### Maximum zone-centre phonon frequency without LO shift, minimum optical phonon frequency and volume per atom of crystals of space group P-3m1

The maximum zone-centre phonon frequency without LO shift, minimum optical phonon frequency and volume per atom of 14 crystals of space group P-3m1 are shown below. They were computed with VASP 6.6.1 at the rev-vdW-DF2 level.

| crystal | max. phonon at Γ, no LO shift (cm⁻¹) | min. optical phonon at Γ (cm⁻¹) | volume per atom (Å³) |
|---|---|---|---|
| Y2Ge2O5 | 469.25 | -189.93 | 14.749 |
| ScBN2 | 900.69 | -65.88 | 9.888 |
| CdZnS2 | 307.22 | -54.13 | 22.299 |
| ZnCdSe2 | 189.09 | 18.93 | 25.851 |
| WTeSe | 275.13 | 22.73 | 22.967 |
| Pb2Bi2Se5 | 165.46 | 28.05 | 29.122 |
| ZrSeS | 320.39 | 28.33 | 23.766 |
| Sc2Pb2Se5 | 253.33 | 34.22 | 26.437 |
| MoSnS4 | 374.86 | 34.33 | 20.153 |
| BeTe | 469.30 | 37.76 | 23.372 |
| BSe | 1026.86 | 125.87 | 16.406 |
| BS | 1030.01 | 202.04 | 13.783 |
| FeH2O2 | 3598.59 | 259.08 | 8.030 |
| SiH | 2120.69 | 384.22 | 16.151 |

The table shows a tendency. The higher the maximum zone-centre phonon frequency without LO shift, the smaller the volume per atom, in most cases. SiH and ScBN2 are an exception. SiH has the higher maximum zone-centre phonon frequency without LO shift (2120.69 cm⁻¹ against 900.69 cm⁻¹). Yet its volume per atom is larger, at 16.151 Å³ against 9.888 Å³. The mean volume per atom is 24.091 Å³ for the 6 crystals that contain selenium. It is 16.053 Å³ for the rest. Some frequencies in the table are negative. By convention, these are imaginary frequencies. Their presence shows that the structure is not stable in this form.